**Minimum direct gaps across a set of crystals of three elements**

For 9 crystals of three elements, the table gives minimum direct gaps as calculated with AM05 in VASP. The crystal structures were relaxed beforehand with another method, HSE06. The mean atomic mass is not a result of the calculations but follows directly from the formula.

| crystal | mean atomic mass (u) | minimum direct gap (eV) |
|---|---|---|
| CaTiO3 (I4/mcm) | 27.19 | 2.28 |
| NbAlO4 (C2/m) | 30.65 | 3.81 |
| InPF6 (R-3) | 32.47 | 5.12 |
| ZnGa2O4 (spinel) | 38.40 | 2.83 |
| CaSnO3 (I4/mcm) | 41.36 | 2.41 |
| InSbF6 (R-3) | 43.82 | 3.68 |
| SrSnO3 (Pnma) | 50.87 | 2.11 |
| SrWO4 (I4_1/a) | 55.91 | 4.45 |
| CsBaBr3 (Pnma) | 101.99 | 4.44 |

In this table the minimum direct gap and the mean atomic mass show no clear relation. A clear contrast appears between SrWO4 and CsBaBr3: nearly equal in minimum direct gap (4.45 eV, 4.44 eV), they differ in mean atomic mass (55.91 u, 101.99 u).